**Table of volume per atom and band gap for crystals of space group C2/m that contain selenium**

Below are calculated values of volume per atom and band gap for 9 crystals of space group C2/m that contain selenium. The calculations used r2SCAN in VASP.

| crystal | volume per atom (Å³) | band gap (eV) |
|---|---|---|
| W5Se8 | 19.81 | 0.00 |
| Hg4SeS3 | 21.84 | 0.00 |
| Ge4Te2SeS | 23.61 | 0.29 |
| Ge3Te2Se | 25.08 | 0.23 |
| Cd6Te3Se2S | 25.55 | 0.00 |
| Sn3Te2Se | 30.58 | 0.00 |
| KHgSe | 31.02 | 0.92 |
| Pb3Te2Se | 33.01 | 0.91 |
| Cs8TeSeS2 | 50.10 | 2.18 |

In this table, the band gap tends to be larger where the volume per atom is larger. Sn3Te2Se has a larger volume per atom than Ge4Te2SeS, at 30.58 Å³ against 23.61 Å³. Yet its band gap is smaller, at 0.00 eV against 0.29 eV. The volume per atom hardly separates Sn3Te2Se (30.58 Å³) from KHgSe (31.02 Å³). The band gap does, with 0.00 eV against 0.92 eV.